## Results for crystals that contain barium: density and mean nearest-neighbour distance

For 14 crystals that contain barium, the density and mean nearest-neighbour distance were calculated with MACE-MPA-0 using MACE, and the results are collected in the table below.

| crystal | density (g/cm³) | mean nearest-neighbour distance (Å) |
|---|---|---|
| Ba2TeO (P3m1) | 4.30 | 2.80 |
| BaCaZrNbO6 (Cm) | 5.26 | 2.16 |
| Ba8Bi2AsP (Amm2) | 5.41 | 3.45 |
| Ba4CaZr5O15 (Cmmm) | 5.61 | 2.28 |
| Ba2CdN2 (I4/mmm) | 5.62 | 2.33 |
| Ba2YCu4O8 (Cmmm) | 5.91 | 2.06 |
| BaCaSn2O6 (P4mm) | 5.97 | 2.18 |
| BaNaNbBiO6 (F-43m) | 6.00 | 2.24 |
| Ba2TiSnO6 (P4mm) | 6.36 | 2.16 |
| Ba2BiSb2 (Immm) | 6.46 | 3.40 |
| BaPbSO (R3m) | 6.52 | 2.73 |
| Ba2RuSnO6 (P4/mmm) | 6.93 | 2.22 |
| BaSrHf2O6 (P4_2/mcm) | 7.79 | 2.23 |
| BaPbO2 (P4/mmm) | 7.80 | 2.69 |

In terms of density, the extremes are BaPbO2 (7.80 g/cm³) and Ba2TeO (4.30 g/cm³). The density does not appear to follow the mean nearest-neighbour distance in any consistent way here. BaNaNbBiO6 and BaSrHf2O6 have almost the same mean nearest-neighbour distance (2.24 Å and 2.23 Å) but clearly different values of density (6.00 g/cm³ and 7.79 g/cm³).